The following 8 point defects in crystals that contain hafnium were calculated with revPBE in GPAW 26.7.0, and the table gives their gap between filled and empty levels and maximum atomic spin moment. All calculations used geometries relaxed beforehand with PBEsol.

| crystal | crystal structure | defect | gap between filled and empty levels (eV) | max. spin moment of an atom (μB) |
|---|---|---|---|---|
| HfTi3O8 | Cmmm | O vacancy (site 2 of 3), cell of 23 atoms | 0.000 | 0.334 |
| HfSO | P2_13 | As-doped, cell of 24 atoms | 0.000 | 0.236 |
| Cs2HfF6 | P-3m1 | F vacancy, cell of 26 atoms | 1.223 | 0.213 |
| Zr3HfO8 | Pmm2 | Nb-doped, cell of 24 atoms | 0.000 | 0.717 |
| ZrHfO4 | P2_1/m | Hf vacancy, cell of 23 atoms | 0.221 | 0.416 |
| HfSiO4 | I4_1/amd | Nb-doped, cell of 36 atoms | 0.986 | 0.755 |
| ZrHfGe2O8 | I-4 | Ge vacancy (site 1 of 2), cell of 23 atoms | 0.474 | 0.434 |
| HfSiC2 | P3m1 | Sb-doped, cell of 32 atoms | 0.000 | 0.083 |

No clear relation between the maximum atomic spin moment and the gap between filled and empty levels is apparent in this table.